The table below lists the distance to the site's neighbours and maximum gap near the Fermi level of 17 antimony-doped crystals that contain selenium, all of which were calculated with PBE in VASP.

```
crystal    crystal structure                                                             defect  mean distance to neighbours (Å)  max. gap near the Fermi level (eV)
As2Se3                     –                                  Sb-doped, sheet, cell of 30 atoms                           2.7550                               0.683
Zn2SeS                 P-4m2  Sb-doped, +3% biaxial strain in the (001) plane, cell of 32 atoms                           2.5833                               0.964
ZnSe                wurtzite                                         Sb-doped, cell of 36 atoms                           2.8159                               0.822
MgHgSe2                P-4m2                                         Sb-doped, cell of 32 atoms                           2.7704                               0.325
Ge3TeSeS                  Cm                                         Sb-doped, cell of 24 atoms                           2.7735                               0.383
Cd4Te3Se               P-43m                                         Sb-doped, cell of 32 atoms                           2.7872                               0.270
ZnHgSe2                  R3m                                         Sb-doped, cell of 28 atoms                           2.7948                               0.457
TlAgSe                  Pnma                                         Sb-doped, cell of 24 atoms                           2.7799                               0.348
Ag4SeS                  Amm2                                         Sb-doped, cell of 24 atoms                           2.7335                               0.288
Pb6Te5Se                C2/m                                         Sb-doped, cell of 24 atoms                           3.1817                               0.558
Mg4Se3S                Pm-3m                                         Sb-doped, cell of 32 atoms                           2.9061                               1.071
Mg3Se2S                 P3m1                                         Sb-doped, cell of 24 atoms                           2.7875                               1.365
Cd2SeS                  P3m1                                         Sb-doped, cell of 36 atoms                           2.8063                               0.222
Al2SeS                     –                                  Sb-doped, sheet, cell of 36 atoms                           2.7139                               1.254
HfSnSe2S2                 C2                                         Sb-doped, cell of 30 atoms                           2.5701                               0.613
RbAu3Se2               P-3m1                                         Sb-doped, cell of 36 atoms                           2.6308                               1.377
MgZnSe2                  R3m                                         Sb-doped, cell of 28 atoms                           2.8462                               0.990
```

At 3.1817 Å, the distance to the site's neighbours of Sb-doped Pb6Te5Se is the largest in the table, whereas Sb-doped HfSnSe2S2 has the smallest distance to the site's neighbours, with 2.5701 Å. Knowing the maximum gap near the Fermi level of a crystal in this table does not give a clear indication of its distance to the site's neighbours. Taking only the 3 crystals that contain tellurium, the mean distance to the site's neighbours is 2.9141 Å, while for the remaining crystals it is 2.7496 Å.